For this exercise I calculated the elastic constant C11, transverse speed of sound and mean nearest-neighbour distance of 8 crystals that contain sodium with PBE, running VASP, and collected the results in the table below. The formula alone fixes the mean atomic mass, so this column does not depend on the calculations.

| crystal | C11 (GPa) | mean atomic mass (u) | transverse speed of sound (km/s) | mean nearest-neighbour distance (Å) |
|---|---|---|---|---|
| NaHgSb (P6_3/mmc) | 69.9 | 115 | 1.16 | 3.060 |
| Cs2NaLaCl6 (Fm-3m) | 32.1 | 64 | 1.66 | 3.011 |
| Na3ICl2 (P-3m1) | 35.7 | 44 | 2.05 | 2.949 |
| Na3Sb (P6_3/mmc) | 41.4 | 48 | 2.13 | 3.136 |
| Na3As (P6_3/mmc) | 45.0 | 36 | 2.39 | 2.963 |
| NaMgAs (P6_3/mmc) | 91.0 | 41 | 2.43 | 2.824 |
| Na3P (P6_3/mmc) | 49.2 | 25 | 2.88 | 2.888 |
| NaLiTa2O4 (P-3m1) | 418.2 | 57 | 3.39 | 2.174 |

As a rule, where the mean nearest-neighbour distance is larger, the transverse speed of sound is lower. There are exceptions, such as Na3Sb and Cs2NaLaCl6: Na3Sb has the larger mean nearest-neighbour distance (3.136 Å against 3.011 Å), yet its transverse speed of sound is higher (2.13 km/s against 1.66 km/s). Take the series Na3P 2.88 km/s, Na3As 2.39 km/s, Na3Sb 2.13 km/s. One element goes down its group step by step, and each step lowers the transverse speed of sound.